# Distance to the site's neighbours and maximum gap near the Fermi level of point defects in crystals that contain germanium

Calculations with LDA in CP2K 2026.2 give the distance to the site's neighbours and maximum gap near the Fermi level of the 16 point defects in crystals that contain germanium shown in the table.

| crystal | crystal structure | defect | mean distance to neighbours (Å) | max. gap near the Fermi level (eV) |
|---|---|---|---|---|
| SiGeO4 | Cmmm | Ga-doped, cell of 24 atoms | 1.9238 | 3.163 |
| GeO2 | Pbcn | H-doped, cell of 24 atoms | 1.9755 | 2.240 |
| Si3GeO8 | Cmmm | 16.7% Sb | 2.0351 | 2.023 |
| Si7Ge | Pmm2 | P-doped, cell of 32 atoms | 2.3163 | 0.409 |
| Si3Ge2 | R-3m | P-doped, cell of 30 atoms | 2.3744 | 0.427 |
| SiGe | wurtzite | 5.56% Ga | 2.3915 | 0.321 |
| SiGe3 | C2/m | 4.17% Al | 2.4141 | 0.264 |
| Si7Ge3 | Cm | As-doped, cell of 30 atoms | 2.4157 | 0.542 |
| Si2GeSn | R3m | P-doped, cell of 28 atoms | 2.4866 | 0.295 |
| Si3Ge7 | R3m | In-doped, cell of 30 atoms | 2.5431 | 0.237 |
| Si3Ge4Sn | Amm2 | 12.5% Sb, +2.4% biaxial strain in the (001) plane | 2.6407 | 0.208 |
| GeBiSbTe4 | R3m | P-doped, cell of 28 atoms | 2.7151 | 0.306 |
| GeBi3SbTe7 | P3m1 | Se-doped, cell of 36 atoms | 2.8770 | 0.228 |
| GeTe | R3m | Sb-doped, cell of 32 atoms | 2.8935 | 0.242 |
| GeBi2Te4 | R-3m | Al-doped, cell of 28 atoms | 2.8936 | 0.280 |
| Mg2Ge | antifluorite | Sb-doped, cell of 24 atoms | 2.9317 | 0.274 |

In most cases the maximum gap near the Fermi level is smaller where the distance to the site's neighbours is larger. Sb-doped Mg2Ge departs from this: its distance to the site's neighbours is larger than that of Si3Ge4Sn with 12.5% Sb (2.9317 Å against 2.6407 Å), yet its maximum gap near the Fermi level is larger (0.274 eV against 0.208 eV).